**Germanium-doped crystals: substitution energy, maximum gap near the Fermi level and distance to the site's neighbours**

This table holds calculated substitution energy, maximum gap near the Fermi level and distance to the site's neighbours for 19 germanium-doped crystals. The method was PBEsol, and the program was the unnamed code.

```
crystal,crystal structure,defect,substitution energy (eV),max. gap near the Fermi level (eV),mean distance to neighbours (Å)
SrTiO3,I4/mcm,"Ge-doped, cell of 40 atoms",4.38,2.030,1.911
CdSiP2,I-42d,"Ge-doped, cell of 32 atoms",0.46,1.239,2.328
PbTiO3,P4mm,"Ge-doped, cell of 40 atoms",0.48,1.539,2.546
MgSiN2,Pna2_1,"Ge-doped, cell of 32 atoms",6.66,1.860,2.225
Ta2O5,C2/c,"Ge-doped, cell of 28 atoms",6.72,2.967,1.916
BeAg2SnS4,I-4,"Ge-doped, cell of 32 atoms",0.08,0.949,2.257
Ga5AsP4,Cm,"Ge-doped, cell of 30 atoms",1.60,1.140,2.394
HgTe,zinc blende,"Ge-doped, cell of 32 atoms",0.94,0.226,2.856
NaAlO2,R-3m,"Ge-doped, cell of 64 atoms",5.75,3.784,2.059
CdTe,wurtzite,"Ge-doped, cell of 36 atoms",2.80,0.436,2.613
ScSiSe3,–,"Ge-doped, sheet, cell of 40 atoms",0.49,1.121,2.358
ZnSe,wurtzite,"Ge-doped, cell of 36 atoms",1.87,0.669,2.660
BaTiO3,P4mm,"Ge-doped, cell of 30 atoms",9.12,1.407,2.393
ScGa2InO6,P-3m1,"Ge-doped, cell of 30 atoms",1.82,1.873,1.876
YGaO3,Pnma,"Ge-doped, cell of 40 atoms",2.54,3.380,2.012
Mg2InAgTe4,I-42m,"Ge-doped, cell of 32 atoms",1.23,0.403,2.745
MgSe,wurtzite,"Ge-doped, cell of 48 atoms",4.84,0.859,2.682
In2O3,R-3c,"Ge-doped, cell of 40 atoms",0.51,0.944,1.974
CdSnO3,Pnma,"Ge-doped, cell of 40 atoms",0.37,0.852,1.950
```

A larger maximum gap near the Fermi level usually goes with a smaller distance to the site's neighbours in this table. Not all pairs follow the trend. Ge-doped PbTiO3 has a larger maximum gap near the Fermi level than Ge-doped CdSnO3 (1.539 eV vs. 0.852 eV). Its distance to the site's neighbours is larger, though: 2.546 Å vs. 1.950 Å. The defects are neutral. Their energies are for atoms exchanged with the pure elements.